The following table holds the change in volume per atom and distance to the site's neighbours of 9 point defects in crystals that contain molybdenum. All values come from calculations with MACE-MPA-0+D3(BJ) in MACE 0.3.16.

```json
[
  {"crystal": "WMo2Si6", "crystal structure": "C222", "defect": "4.17% Al", "change in volume (%)": 0.4, "mean distance to neighbours (Å)": 2.617},
  {"crystal": "MoS2", "crystal structure": "P6_3/mmc", "defect": "Bi-doped, cell of 24 atoms", "change in volume (%)": 2.9, "mean distance to neighbours (Å)": 2.634},
  {"crystal": "Mo2SBr2", "crystal structure": "Cmcm", "defect": "Se-doped, cell of 30 atoms", "change in volume (%)": -1.6, "mean distance to neighbours (Å)": 2.541},
  {"crystal": "W2Mo2SeS7", "crystal structure": "Cm", "defect": "Sb-doped, cell of 24 atoms", "change in volume (%)": 2.8, "mean distance to neighbours (Å)": 2.568},
  {"crystal": "WMo3S8", "crystal structure": "Pmm2", "defect": "N-doped, cell of 24 atoms", "change in volume (%)": -1.2, "mean distance to neighbours (Å)": 2.044},
  {"crystal": "W2MoS6", "crystal structure": "Cm", "defect": "Nb-doped, cell of 36 atoms", "change in volume (%)": 0.2, "mean distance to neighbours (Å)": 2.441},
  {"crystal": "Mo2SeS3", "crystal structure": "P-6m2", "defect": "Nb-doped, cell of 36 atoms", "change in volume (%)": 0.3, "mean distance to neighbours (Å)": 2.506},
  {"crystal": "MoSe2", "crystal structure": "P6_3/mmc", "defect": "25% In", "change in volume (%)": 3.3, "mean distance to neighbours (Å)": 2.751},
  {"crystal": "WMoTe2S2", "crystal structure": "P3m1", "defect": "16.7% In", "change in volume (%)": 0.8, "mean distance to neighbours (Å)": 2.979}
]
```

Sorting by change in volume per atom, we find that the distance to the site's neighbours mostly rises along with it. A case that does not fit is the comparison of Bi-doped MoS2 (change in volume per atom 2.9 %, distance to the site's neighbours 2.634 Å) with WMoTe2S2 with 16.7% In (change in volume per atom 0.8 %, distance to the site's neighbours 2.979 Å), where the larger change in volume per atom is accompanied by a smaller distance to the site's neighbours. Among the crystals, WMoTe2S2 with 16.7% In reaches the largest distance to the site's neighbours with 2.979 Å, while N-doped WMo3S8 shows the smallest distance to the site's neighbours with 2.044 Å.